**Crystals of space group P-62m that contain silicon: elastic constant C13 and lattice parameter a**

We calculated the elastic constant C13 and lattice parameter a of 15 crystals of space group P-62m that contain silicon with MACE-MPA-0, using MACE. The results are listed below.

| crystal | C13 (GPa) | a (Å) |
|---|---|---|
| CoMoSi | 238 | 6.022 |
| TiNiSi | 144 | 6.074 |
| Ti3Co3Si2Ge | 158 | 6.086 |
| Ru6Si2Ge | 199 | 6.087 |
| Ti3Co3Si2Sn | 143 | 6.109 |
| Ti3Ni3Si2Ge | 132 | 6.123 |
| Ti3Co3SiGe2 | 163 | 6.206 |
| Ti3Co3Si2Pb | 135 | 6.317 |
| Ti3Ir3Si2Ge | 164 | 6.407 |
| Ti3V3Si2Ge | 102 | 6.704 |
| ZrZnSi | 83 | 6.786 |
| ScAgSi | 71 | 6.842 |
| Ti6SiGe2 | 112 | 6.899 |
| Cu2Si | 80 | 6.987 |
| ZrMoSi | 135 | 7.044 |

ZrMoSi has the largest lattice parameter a in the table, 7.044 Å, and CoMoSi has the smallest lattice parameter a, 6.022 Å. Crystals with a larger lattice parameter a mostly have a lower elastic constant C13.

Ti3Ir3Si2Ge and Ti3Co3Si2Sn go against this tendency. Ti3Ir3Si2Ge has the larger lattice parameter a (6.407 Å against 6.109 Å), yet its elastic constant C13 is higher: 164 GPa against 143 GPa. Down the group, the lattice parameter a rises without a break: Ti3Co3Si2Ge 6.086 Å, Ti3Co3Si2Sn 6.109 Å, Ti3Co3Si2Pb 6.317 Å.